In this section we turn to 7 crystals that contain sulfur, whose minimum direct gaps were calculated with LDA+SOC using VASP and are set out in the table below. All structures had first been relaxed with PBE+D3(BJ), and the present calculations were carried out on these relaxed structures. The mean atomic mass in the table is not a result of the calculations but follows directly from the chemical formula.

```
crystal           mean atomic mass (u)  minimum direct gap (eV)
BiSbTe2S (R3m)                     124                     0.25
SnSeS (P6_3mc)                      77                     0.72
WSeS (P-6m2)                        98                     0.76
As2S3 (C2/m)                        49                     0.93
PtSnS4 (P-3m1)                      74                     1.19
SnS2 (CdI2 type)                    61                     1.50
MoS2 (P6_3/mmc)                     53                     1.68
```

The minimum direct gap broadly moves against the mean atomic mass, so that crystals whose mean atomic mass is higher tend to have a minimum direct gap that is smaller. Compare SnS2 and As2S3. Although the mean atomic mass of SnS2 is higher (61 u against 49 u), its minimum direct gap (1.50 eV) is larger than the 0.93 eV of As2S3. Among these crystals the minimum direct gap is largest for MoS2, at 1.68 eV, and smallest for BiSbTe2S, at 0.25 eV.